Below are 9 films that contain germanium with their ionisation energy, band gap and electron affinity. All values come from PBE calculations run in GPAW. Structure relaxation was done earlier, with PBEsol.

```
crystal            crystal structure                    film  ionisation energy (eV)  band gap (eV)  electron affinity (eV)
Li2CdGe2Sn(11-20)                R3m                   4.5 Å                    3.68          0.213                   3.464
Ge2SnTe2Se(11-20)               P3m1                   6.3 Å                    4.51          0.499                   4.015
Ge2TeS(11-20)                    R3m                   6.0 Å                    4.75          0.597                   4.152
Ge3Sn2Te3Se2(010)                 Cm                   8.3 Å                    4.40          0.619                   3.777
Sc2Ge2Te3Se2(010)                 Cm                  11.4 Å                    4.68          0.852                   3.823
Si2GeSn(11-20)                   R3m         8.2 Å, H-capped                    4.62          1.134                   3.483
MgGeO3(001)                     C2/c                   7.6 Å                    6.56          1.971                   4.589
Zr3Ge2O10(001)                     –  8 Å, Ge at the surface                    7.00          2.523                   4.474
SiGeO4(100)                     Cmmm                  12.1 Å                    8.02          2.816                   5.199
```

Crystals with a larger electron affinity mostly have a higher ionisation energy as well. The tendency does not hold for Ge2SnTe2Se(11-20) and Sc2Ge2Te3Se2(010). With an electron affinity of 4.015 eV against 3.823 eV, Ge2SnTe2Se(11-20) still has an ionisation energy of 4.51 eV, which is lower than the 4.68 eV of Sc2Ge2Te3Se2(010).